## Ionisation energy, electron affinity and minimum direct gap of films that contain nitrogen from calculation

Below are 9 films that contain nitrogen. For each one, VASP 6.6.1 calculations at the HSE06 level give the ionisation energy, electron affinity and minimum direct gap shown. All calculations use geometries relaxed beforehand with PBEsol.

| crystal | crystal structure | film | ionisation energy (eV) | electron affinity (eV) | minimum direct gap (eV) |
|---|---|---|---|---|---|
| AlNO4(100) | P2_1 | 11.6 Å | 8.69 | 4.9 | 3.8 |
| BN(11-20) | wurtzite | 5.1 Å | 7.46 | 2.1 | 5.4 |
| ZnGeN2(010) | Pna2_1 | 16.0 Å | 6.85 | 3.9 | 3.0 |
| MgSnN2(11-20) | R3m | 3.4 Å | 6.11 | 3.9 | 2.4 |
| In20As3P15N2(11-20) | – | 10 Å, N at the surface | 5.48 | 4.0 | 1.5 |
| AlN(110) | rock salt | 8.6 Å | 5.37 | 3.2 | 2.2 |
| B2PN(11-20) | R3m | 8.7 Å | 5.25 | 4.2 | 1.9 |
| YSc2InN4(100) | I-4m2 | 11.6 Å | 4.25 | 2.3 | 2.0 |
| Lu3InN4(010) | C2/m | 8.3 Å | 3.97 | 2.7 | 1.3 |

The minimum direct gap ranges from 1.3 eV for Lu3InN4(010) up to 5.4 eV for BN(11-20). You can see a tendency for the ionisation energy to be higher where the minimum direct gap is larger. YSc2InN4(100) and In20As3P15N2(11-20) go against the tendency. The minimum direct gap of YSc2InN4(100) is larger (2.0 eV, compared with 1.5 eV), and still its ionisation energy is lower: 4.25 eV compared with 5.48 eV. Split the table into the 3 crystals that contain indium and the rest. The mean minimum direct gap is 1.6 eV in the first group and 3.1 eV in the second.